The table below lists the distance to the site's neighbours and substitution energy of 16 point defects in crystals that contain arsenic, as I calculated them with PBEsol in GPAW.

```
crystal      crystal structure                             defect  mean distance to neighbours (Å)  substitution energy (eV)
GaInAs2                  P-4m2         Ge-doped, cell of 32 atoms                             2.51                      0.96
GaAlAs2                   P3m1         Sn-doped, cell of 36 atoms                             2.65                      1.17
AlGa2As3                  Imm2         Fe-doped, cell of 30 atoms                             2.39                      2.02
ZrCuSiAs                P4/nmm         Sn-doped, cell of 32 atoms                             2.70                      1.32
Ga3Sb2As                 I-4m2         Sn-doped, cell of 30 atoms                             2.63                      0.82
Al2Ga2SbAs3               Pmm2         Te-doped, cell of 32 atoms                             2.71                      0.28
Al2B3As5                   R3m          C-doped, cell of 30 atoms                             1.80                      2.08
Al4As3P                   Pmm2         Pb-doped, cell of 32 atoms                             2.73                      2.10
BaMn2As2                I4/mmm         Sr-doped, cell of 25 atoms                             3.66                      0.22
AlGaIn2As4                 R3m         Si-doped, cell of 32 atoms                             2.45                      1.14
AlB2AsP2                  Imm2         Si-doped, cell of 30 atoms                             2.30                      0.90
AlGa3Sb2As2              P-4m2         Pb-doped, cell of 32 atoms                             2.87                      1.24
Ga2InAs3                  Imm2         Si-doped, cell of 30 atoms                             2.44                      1.32
As2S3                        –  Te-doped, sheet, cell of 20 atoms                             2.63                      0.54
AlGaInAs3                   Pm         Pb-doped, cell of 24 atoms                             2.73                      1.61
In3As2P                   P3m1         Si-doped, cell of 24 atoms                             2.56                      1.48
```

In this table the highest substitution energy belongs to Pb-doped Al4As3P, with 2.10 eV, and the lowest substitution energy to Sr-doped BaMn2As2, with 0.22 eV. Knowing the substitution energy of a crystal in this table tells little about its distance to the site's neighbours. In substitution energy, C-doped Al2B3As5 and Pb-doped Al4As3P are almost equal, at 2.08 eV and 2.10 eV. In distance to the site's neighbours they are not, at 1.80 Å and 2.73 Å.

All defects are treated as neutral. Their energies refer to exchange of atoms with the pure elements.